## Crystals that contain iron compared by maximum atomic spin moment and band gap on the k-point mesh

I calculated the maximum atomic spin moment and band gap on the k-point mesh for 7 crystals that contain iron with r2SCAN, using VASP 6.6.1, and put the results in the table below. The structures themselves come from an earlier relaxation with PBE+U, not with the method used here. Zero stands for any gap under 0.1 eV.

```
crystal,structure,max. spin moment of an atom (μB),gap on the k-point mesh (eV)
Ca7FePt2O12,R32,3.6,0.5
KFePdF5,Imma,3.8,0.3
Fe2CoBiO6,P2_1/c,3.9,0.5
Na11Fe2Ag3O9,P3,4.0,1.0
Sr6FeCo3O12,R32,4.0,1.2
VZnFe4O8,Imm2,4.0,0.0
CrFe3Ag4O8,C2/m,4.1,0.4
```

I don't see any clear relation between the maximum atomic spin moment and the band gap on the k-point mesh in this table.